## A comparison of layer spacing and effective electron mass across sheets that contain tellurium

Using rVV10 in the unnamed plane-wave code, I worked out the layer spacing and effective electron mass for 10 sheets that contain tellurium, and these calculated values make up the table below.

```json
[
  {"crystal": "PdPtTe4O10", "form": "2 layers", "layer spacing (Å)": 5.074, "electron mass (mₑ)": 1.012},
  {"crystal": "MoTe4Br", "form": "2 layers", "layer spacing (Å)": 6.705, "electron mass (mₑ)": 0.360},
  {"crystal": "TiGeTe6", "form": "2 layers", "layer spacing (Å)": 6.940, "electron mass (mₑ)": 0.116},
  {"crystal": "MoTe2", "form": "3 layers", "layer spacing (Å)": 7.120, "electron mass (mₑ)": 0.564},
  {"crystal": "WTe2", "form": "4 layers", "layer spacing (Å)": 7.159, "electron mass (mₑ)": 0.469},
  {"crystal": "SiBiTe3", "form": "2 layers", "layer spacing (Å)": 7.206, "electron mass (mₑ)": 0.107},
  {"crystal": "Bi3SbTe6", "form": "3 layers", "layer spacing (Å)": 10.386, "electron mass (mₑ)": 0.078},
  {"crystal": "Bi2Te3", "form": "2 layers", "layer spacing (Å)": 10.677, "electron mass (mₑ)": 0.075},
  {"crystal": "ScInTe3", "form": "2 layers", "layer spacing (Å)": 10.886, "electron mass (mₑ)": 0.285},
  {"crystal": "PbAs2Te2Se2", "form": "2 layers", "layer spacing (Å)": 13.457, "electron mass (mₑ)": 0.081}
]
```

Crystals whose effective electron mass is larger mostly turn out to have a smaller layer spacing. MoTe2 and MoTe4Br are a case where the tendency fails, since MoTe2 has the larger effective electron mass (0.564 mₑ compared with 0.360 mₑ) but a layer spacing that is larger (7.120 Å compared with 6.705 Å). Another case that does not fit is WTe2 against TiGeTe6. Although WTe2 has the larger effective electron mass, at 0.469 mₑ rather than 0.116 mₑ, its layer spacing of 7.159 Å is larger than the 6.940 Å calculated for TiGeTe6. The effective electron mass is largest for PdPtTe4O10, at 1.012 mₑ, and smallest for Bi2Te3, at 0.075 mₑ.